### Longitudinal speed of sound, transverse speed of sound, density and Young's modulus for a set of crystals that contain platinum

Below are 7 crystals that contain platinum. Their longitudinal speed of sound, transverse speed of sound, density and Young's modulus were calculated using MACE-MPA-0 as implemented in MACE 0.3.16.

| crystal | structure | longitudinal speed of sound (km/s) | transverse speed of sound (km/s) | density (g/cm³) | Young's modulus (GPa) |
|---|---|---|---|---|---|
| LiAlPtSn | F-43m | 3.38 | 1.018 | 8.697 | 26.2 |
| GaIn3Pt2 | P-4m2 | 3.32 | 1.467 | 10.281 | 61.0 |
| PdPtS2 | Pmm2 | 4.24 | 1.801 | 7.905 | 71.3 |
| VPtSi | half-Heusler | 5.10 | 2.103 | 9.395 | 116.2 |
| Mn2Fe2CoNiPt2 | Pc | 4.44 | 2.411 | 11.643 | 174.7 |
| MnFeNiPt | Pmmm | 5.12 | 2.787 | 11.541 | 231.1 |
| Nb3Pt | Pm-3n | 5.36 | 2.844 | 11.228 | 236.7 |

On the whole, the Young's modulus is higher where the density is higher. The tendency does not hold for Mn2Fe2CoNiPt2 against Nb3Pt: the density is higher for Mn2Fe2CoNiPt2 (11.643 g/cm³ against 11.228 g/cm³), whereas its Young's modulus is lower (174.7 GPa against 236.7 GPa). At the top end, Mn2Fe2CoNiPt2 reaches a density of 11.643 g/cm³, and at the bottom end PdPtS2 has 7.905 g/cm³.